# Surface energy and mean nearest-neighbour distance calculated for films with (001) faces that contain boron

Listed below are the surface energy and mean nearest-neighbour distance of 7 films with (001) faces that contain boron. The values were calculated with SevenNet 0.13.0 at the SevenNet-l3i5 level.

```
crystal       crystal structure    film  surface energy (J/m²)  mean nearest-neighbour distance (Å)
NiB(001)                   Cmcm   7.4 Å                   2.03                                1.926
CoNiB2(001)              P2_1/m   5.3 Å                   2.09                                1.961
Fe2MoB4(001)               Immm  12.5 Å                   2.41                                1.947
FeB(001)                   Pnma   4.0 Å                   2.55                                1.874
TiB(001)                   Pnma   6.8 Å                   2.96                                2.008
FeB4(001)                  Pnnm   7.5 Å                   3.07                                1.760
Fe4B3(001)                 C2/c   3.7 Å                   3.24                                1.931
```

The mean nearest-neighbour distance and the surface energy of the listed crystals do not appear to be correlated in any clear way. With 2.008 Å, the mean nearest-neighbour distance of TiB(001) is the largest in the set. The smallest mean nearest-neighbour distance, 1.760 Å, is calculated for FeB4(001).